The table below lists the elastic constant C12 and elastic constant C44 of 7 crystals of space group P-4m2, which we calculate with LDA in VASP 6.6.1.

```json
[
  {"crystal": "MgZn2CdO4", "C12 (GPa)": 86.86, "C44 (GPa)": 46.5},
  {"crystal": "Al2PN", "C12 (GPa)": 83.09, "C44 (GPa)": 87.0},
  {"crystal": "GePb2C", "C12 (GPa)": 78.60, "C44 (GPa)": 25.5},
  {"crystal": "CdHgS2", "C12 (GPa)": 44.58, "C44 (GPa)": 25.8},
  {"crystal": "Si3Sn", "C12 (GPa)": 31.40, "C44 (GPa)": 57.9},
  {"crystal": "HgCdTe2", "C12 (GPa)": 28.35, "C44 (GPa)": 21.3},
  {"crystal": "CsKMgSe2", "C12 (GPa)": 23.07, "C44 (GPa)": 7.5}
]
```

Al2PN shows the highest elastic constant C44 in the table, at 87.0 GPa, while CsKMgSe2 has the lowest, at 7.5 GPa. The table shows a tendency for elastic constant C44 and elastic constant C12 to rise together. Compare Si3Sn with GePb2C: Si3Sn has the higher elastic constant C44, 57.9 GPa against 25.5 GPa, while its elastic constant C12 of 31.40 GPa is lower than the 78.60 GPa of GePb2C. With 25.5 GPa and 25.8 GPa, GePb2C and CdHgS2 hardly differ in elastic constant C44. Their elastic constants C12, 78.60 GPa and 44.58 GPa, differ clearly.